What you see in the table are the mean nearest-neighbour distance and density of 18 crystals that contain tungsten, calculated with WC using GPAW. The mean atomic mass is not a calculated result. It follows directly from the formula.

```
crystal,structure,mean atomic mass (u),mean nearest-neighbour distance (Å),density (g/cm³)
TaW2Mo,Pmmm,161,2.748,16.6
AlW3,Pm-3n,145,2.555,15.7
WMo,Cmmm,140,2.726,14.9
HfWB,P3m1,124,2.230,14.2
HfNbW4C6,P3m1,90,2.185,13.9
NbW,Cmmm,138,2.772,13.9
WB2,P6/mmm,68,1.961,13.0
HfWSi,P3m1,130,2.552,12.3
Cu5W,P6_322,84,2.562,11.3
WMoGe4,P4/mmm,95,2.678,10.5
TaWMo2C4,P-6m2,76,2.081,10.4
WSi2,I4/mmm,80,2.600,9.9
Ti2NiW,P4/mmm,85,2.649,9.7
WMoSi2Ge2,Cmmm,80,2.629,9.4
WSe2,P4_2/mnm,114,2.482,9.0
BaSrZnWO6,F-43m,57,2.120,7.4
WO3,P4/nmm,58,1.823,6.9
WS3,ReO3 type,70,2.323,4.6
```

The mean nearest-neighbour distance is largest for NbW (2.772 Å) and smallest for WO3 (1.823 Å). In general, a larger mean nearest-neighbour distance comes with a higher mean atomic mass in this table, with some exceptions. Not every pair fits. For WMoSi2Ge2 the mean nearest-neighbour distance is 2.629 Å and for HfWB it is 2.230 Å, so WMoSi2Ge2 is ahead there. Its mean atomic mass, however, is lower: 80 u for WMoSi2Ge2, 124 u for HfWB. Look also at WMoGe4 and AlW3. Here WMoGe4 has the larger mean nearest-neighbour distance, 2.678 Å against 2.555 Å, while its mean atomic mass, at 95 u, is lower than that of AlW3, which is 145 u. For HfWSi and Cu5W the mean nearest-neighbour distance is almost equal, 2.552 Å versus 2.562 Å. The mean atomic mass is not: 130 u versus 84 u.